We calculated the Fermi velocities of 16 crystals of three elements with PW91, using GPAW. The table collects the results. Structure relaxation was done separately, with PBEsol. The column with the mean atomic mass needs no calculation. The formula fixes it.

```
crystal,mean atomic mass (u),mean Fermi velocity (×10⁵ m/s)
Co2NiCu (Pmm2),60.0,2.7
LiVO2 (R-3m),22.5,2.9
MnFePt (P3m1),102.0,3.0
AlCoCu2 (P4mm),53.3,3.8
TaRu2W (Pmmm),141.7,4.3
CrMoN2 (P-3m1),44.0,4.5
ZnCuO2 (P4/mmm),40.2,4.7
Al2NiRh (P4/mmm),53.9,4.8
Cu2PF (R-3m),44.3,5.8
SiPbAs2 (R3m),96.3,6.5
ZrTiN2 (P4/mmm),41.8,7.4
Ga2TeS (R-3m),74.8,8.5
MgZn2Pd (Heusler),65.4,11.8
ZnCu2Hg (Pmmm),98.3,12.2
MgZn2Cu (Heusler),54.7,12.4
MgZn2Hg (Heusler),88.9,13.4
```

Knowing the mean atomic mass of a crystal in this table tells us little about its Fermi velocity. The 3 crystals that contain magnesium have a mean Fermi velocity of 12.5 ×10⁵ m/s. The others average 5.5 ×10⁵ m/s.